Crystals of space group P4/mmm, with calculated formation energy, density and mean nearest-neighbour distance

For 15 crystals of space group P4/mmm, the formation energy, density and mean nearest-neighbour distance were calculated with PBEsol, using VASP. The results are given in the following table.

| crystal | formation energy (eV/atom) | density (g/cm³) | mean nearest-neighbour distance (Å) |
|---|---|---|---|
| Li6AsP | −0.4509 | 2.1 | 2.6798 |
| CsKSn2I6 | −1.0488 | 4.2 | 3.3230 |
| SrCaSn2Se6 | −0.6315 | 4.9 | 2.8179 |
| MoTeO6 | −1.3727 | 4.9 | 1.8899 |
| ZrZnSeO2 | −1.6676 | 5.0 | 2.3157 |
| RbCu4S3 | −0.4539 | 5.2 | 2.4352 |
| Al5CoNi4 | −0.6681 | 6.1 | 2.4695 |
| In2TeS | −0.3031 | 6.3 | 2.9447 |
| NaHf2AlO6 | −2.5006 | 6.5 | 2.1457 |
| Ba3HfTi2O9 | −3.2965 | 6.9 | 2.1627 |
| BiSe3 | 0.1691 | 7.3 | 2.7403 |
| Nd2HgSiO6 | −2.1800 | 8.1 | 2.0318 |
| Mn2Cd3Ni | 0.2529 | 8.9 | 2.7699 |
| TiRh2W | −0.4210 | 12.6 | 2.7089 |
| CuAgPt2 | 0.0188 | 16.0 | 2.7156 |

The data show that a higher formation energy is usually found alongside a larger mean nearest-neighbour distance. CsKSn2I6 and TiRh2W do not follow the tendency. The mean nearest-neighbour distance is 3.3230 Å for CsKSn2I6 and 2.7089 Å for TiRh2W, so larger for CsKSn2I6, while the formation energy of CsKSn2I6 (−1.0488 eV/atom) is lower than that of TiRh2W (−0.4210 eV/atom). The largest mean nearest-neighbour distance in the table is that of CsKSn2I6, at 3.3230 Å, and the smallest is that of MoTeO6, at 1.8899 Å.

It should be recorded that calculations of this type do not settle whether the crystals can be made, and some have not been made.